The table below lists the elastic constant C11, transverse speed of sound and maximum zone-centre phonon frequency without LO shift of 16 crystals of three elements, all calculated with PBEsol in GPAW.

| crystal | structure | C11 (GPa) | transverse speed of sound (km/s) | max. phonon at Γ, no LO shift (cm⁻¹) |
|---|---|---|---|---|
| LiAlSi | half-Heusler | 129 | 5.22 | 372.1 |
| Sc3GaC | Pm-3m | 249 | 4.70 | 490.0 |
| TiAl5Co | P4/mmm | 241 | 4.57 | 383.2 |
| Al2CoRu | Heusler | 339 | 4.06 | 356.6 |
| Al2AsP | R3m | 144 | 3.72 | 416.9 |
| KMnH3 | cubic perovskite | 90 | 3.63 | 1097.5 |
| AlNO4 | P3_221 | 103 | 3.46 | 1050.0 |
| ScInN2 | P-4m2 | 234 | 2.89 | 590.4 |
| TaVRu2 | P4/mmm | 432 | 2.58 | 251.8 |
| CdPbSe2 | P4/mmm | 94 | 1.86 | 128.2 |
| GaAuTe2 | I-42d | 74 | 1.67 | 202.2 |
| Cu2PtW | P4/mmm | 302 | 1.51 | 204.8 |
| ZnHg2Te3 | I-4m2 | 70 | 1.50 | 171.7 |
| Rb4HgP2 | R-3m | 28 | 1.44 | 321.6 |
| KTlCl2 | P-3m1 | 26 | 1.39 | 157.6 |
| Cs2TeI6 | Fm-3m | 17 | 1.11 | 162.7 |

As a rough rule, crystals with a higher transverse speed of sound here also tend to have a higher maximum zone-centre phonon frequency without LO shift, though not in every case. For LiAlSi and KMnH3, the transverse speed of sound is 5.22 km/s and 3.63 km/s, and the maximum zone-centre phonon frequency without LO shift is 372.1 cm⁻¹ and 1097.5 cm⁻¹. Here the crystal with the higher transverse speed of sound has the lower maximum zone-centre phonon frequency without LO shift, against the tendency.

We see the same kind of exception with TiAl5Co and AlNO4. Although the transverse speed of sound of TiAl5Co is higher (4.57 km/s against 3.46 km/s), its maximum zone-centre phonon frequency without LO shift is lower: 383.2 cm⁻¹ for TiAl5Co versus 1050.0 cm⁻¹ for AlNO4. Splitting the table helps here: 3 crystals contain tellurium, with a mean maximum zone-centre phonon frequency without LO shift of 178.9 cm⁻¹, while the others average 447.7 cm⁻¹. The maximum zone-centre phonon frequency without LO shift ranges from 128.2 cm⁻¹ for CdPbSe2 up to 1097.5 cm⁻¹ for KMnH3.